**Calculation of effective electron mass, band gap and effective hole mass for crystals that contain cadmium**

The effective electron mass, band gap and effective hole mass of 12 crystals that contain cadmium were obtained from GLLB-SC calculations performed with GPAW and are collected in the table. The calculations were based on structures relaxed in advance with PBEsol.

| crystal | structure | electron mass (mₑ) | band gap (eV) | hole mass (mₑ) |
|---|---|---|---|---|
| RbCdH2I3O | Cc | 0.360 | 4.433 | 0.9 |
| Mg6ZnCdO8 | P4/mmm | 0.323 | 3.069 | 0.7 |
| BeCd3Se2S2 | P3m1 | 0.174 | 2.012 | 0.4 |
| Zn2Cd2SeS3 | Cm | 0.169 | 2.297 | 0.4 |
| TiCdN2 | R-3m | 1.207 | 1.935 | 0.4 |
| ZnCd6S7 | Cm | 0.174 | 2.454 | 0.4 |
| MgCd3Se2S2 | Cm | 0.173 | 2.281 | 0.4 |
| MgZn2CdSe4 | Cm | 0.144 | 2.422 | 0.4 |
| Mg3Zn2CdTe6 | P31m | 0.138 | 2.300 | 0.3 |
| ZnCd2HgS4 | P-4m2 | 0.147 | 1.777 | 0.3 |
| ZnCdSe2 | P3m1 | 0.109 | 1.610 | 0.3 |
| Cd3TeSeS | Pmm2 | 0.107 | 1.215 | 0.3 |

Among the crystals listed, the band gap is largest for RbCdH2I3O, at 4.433 eV, and smallest for Cd3TeSeS, at 1.215 eV. A tendency is observed for the effective hole mass to be larger where the band gap is larger. Not every pair fits. For Mg3Zn2CdTe6 the band gap is 2.300 eV and the effective hole mass is 0.3 mₑ. For TiCdN2 they are 1.935 eV and 0.4 mₑ. The effective hole mass of Mg3Zn2CdTe6 is smaller, although its band gap is larger.